Calculated values of heat capacity at 300 K, entropy at 298 K and elastic constant C33 are given for 11 crystals of two elements. The calculations used PET-OMAD-S in UPET 0.3.1.

| crystal | structure | isobaric heat capacity at 300 K (J/(K·mol of atoms)) | entropy at 298 K (J/(K·mol of atoms)) | C33 (GPa) |
|---|---|---|---|---|
| Hf2Cu | I4/mmm | 24.72 | 43 | 148.52 |
| LiI | wurtzite | 24.41 | 43 | 21.30 |
| YAg2 | I4/mmm | 24.89 | 42 | 148.58 |
| CdS | NiAs type | 24.77 | 39 | 135.65 |
| ScAg4 | I4/m | 24.62 | 38 | 136.23 |
| In2S3 | R-3c | 23.36 | 33 | 107.84 |
| PtRu2 | CdI2 type | 23.91 | 32 | 529.63 |
| SrSi2 | I4_1/amd | 23.62 | 30 | 157.16 |
| NiRu | P4/mmm | 23.66 | 29 | 364.39 |
| MgS | wurtzite | 22.17 | 27 | 70.21 |
| Ti2O3 | R-3c | 19.98 | 18 | 296.26 |

The heat capacity at 300 K of YAg2 is the highest in the table, at 24.89 J/(K·mol of atoms), and that of Ti2O3 the lowest, at 19.98 J/(K·mol of atoms). On the whole, the entropy at 298 K rises with the heat capacity at 300 K. CdS and LiI run against this: CdS has the higher heat capacity at 300 K (24.77 J/(K·mol of atoms) against 24.41 J/(K·mol of atoms)), yet its entropy at 298 K is lower, 39 J/(K·mol of atoms) against 43 J/(K·mol of atoms).